# Computed effective hole mass and minimum direct gap of crystals that contain niobium

The table holds calculated effective hole mass and minimum direct gap. It covers 11 crystals that contain niobium. The method is PBEsol, and the program is GPAW. Geometries were taken from a PBE relaxation done beforehand.

```
crystal            hole mass (mₑ)  minimum direct gap (eV)
Li2NbPS6 (R3)               1.296                     1.11
Li2TaNbS6 (R3)              0.706                     0.83
Li2TaNbO6 (Amm2)            3.228                     3.37
LuNbO4 (P-4m2)              1.572                     1.91
Li2NbBiO6 (R-3)             2.158                     1.56
YNbSi2O8 (I-4m2)            2.425                     2.67
LiNbS3 (R3c)                0.758                     0.97
NbAlSi2O8 (I-4m2)           1.891                     3.41
ScNbO4 (P-4m2)              1.398                     2.09
NbSbTe5 (Pm)                0.406                     0.55
Li2TaNbO6 (R-3)             1.838                     2.88
```

The effective hole masses mostly follow the minimum direct gaps. A crystal with a larger minimum direct gap usually has a larger effective hole mass. NbAlSi2O8 and YNbSi2O8 run against this tendency. The minimum direct gap of NbAlSi2O8 is larger, at 3.41 eV against 2.67 eV. Yet its effective hole mass is smaller, at 1.891 mₑ against 2.425 mₑ. ScNbO4 and Li2NbBiO6 are a further exception. ScNbO4 has the larger minimum direct gap, at 2.09 eV against 1.56 eV. Its effective hole mass is still smaller, at 1.398 mₑ against 2.158 mₑ. The mean minimum direct gap is 2.56 eV for the 7 crystals that contain oxygen. For the remaining crystals it is 0.86 eV. The minimum direct gap ranges from 0.55 eV for NbSbTe5 to 3.41 eV for NbAlSi2O8.